Data set of sheets that contain tin: ionisation energy, electron affinity and minimum direct gap

This table lists the ionisation energy, electron affinity and minimum direct gap of 8 sheets that contain tin. All values were calculated with HSE06@PBE in GPAW 26.7.0. Before these calculations, all structures had been relaxed with r2SCAN+rVV10.

| crystal | form | ionisation energy (eV) | electron affinity (eV) | minimum direct gap (eV) |
|---|---|---|---|---|
| SnPHO3 | 2 layers | 6.62 | 2.01 | 4.98 |
| HfSnO3 | 2 layers | 5.48 | 2.16 | 4.37 |
| MgSnP2S6 | 2 layers | 5.99 | 3.56 | 3.01 |
| SnPS3 | 2 layers | 6.10 | 3.86 | 2.53 |
| Sn2SeS | single layer | 4.84 | 3.06 | 2.04 |
| GeSnSeS | single layer | 5.00 | 3.61 | 1.82 |
| SnSe | 2 layers | 4.69 | 3.37 | 1.66 |
| GeSnSb4Te8 | 2 layers | 4.72 | 4.04 | 0.69 |

The largest minimum direct gap here is that of SnPHO3, 4.98 eV, and the smallest is that of GeSnSb4Te8, 0.69 eV. Across the table, a larger minimum direct gap tends to go with a higher ionisation energy.

HfSnO3 and SnPS3 go against this tendency. HfSnO3 has the larger minimum direct gap of the two (4.37 eV against 2.53 eV), yet its ionisation energy (5.48 eV) is lower than that of SnPS3 (6.10 eV). On average, the minimum direct gap is 3.51 eV for the 3 crystals that contain phosphorus, and 2.12 eV for the rest.